**Crystals of four elements, with elastic constant C11, c-axis thermal expansion coefficient at 300 K and entropy at 298 K**

Listed: elastic constant C11, c-axis thermal expansion coefficient at 300 K and entropy at 298 K of 10 crystals of four elements, computed with PBEsol in VASP.

```
crystal     structure  C11 (GPa)  c-axis thermal expansion coefficient at 300 K (×10⁻⁶/K)  entropy at 298 K (J/(K·mol of atoms))
Al2InP2N         P3m1        166                                                     2.35                                  22.13
CdHgSeS          P3m1         77                                                     3.56                                  43.54
Al2InAsP2        P3m1        131                                                     3.63                                  27.42
Al2GaSb2P        P3m1        110                                                     3.84                                  31.48
ZnBeCdTe3        P3m1         78                                                     4.97                                  38.94
CaMgGe2O6         R-3        287                                                     8.67                                  16.08
Cs2HgSnTe4      I-42m         27                                                    17.19                                  53.29
BaGaSiH          P3m1        135                                                    19.14                                  26.76
BaAlSiH          P3m1        137                                                    20.76                                  23.95
SrAlSiH          P3m1        152                                                    24.98                                  22.37
```

The order by entropy at 298 K is the exact reverse of the order by elastic constant C11 for every crystal in the table. The entropy at 298 K ranges from 16.08 J/(K·mol of atoms) for CaMgGe2O6 to 53.29 J/(K·mol of atoms) for Cs2HgSnTe4.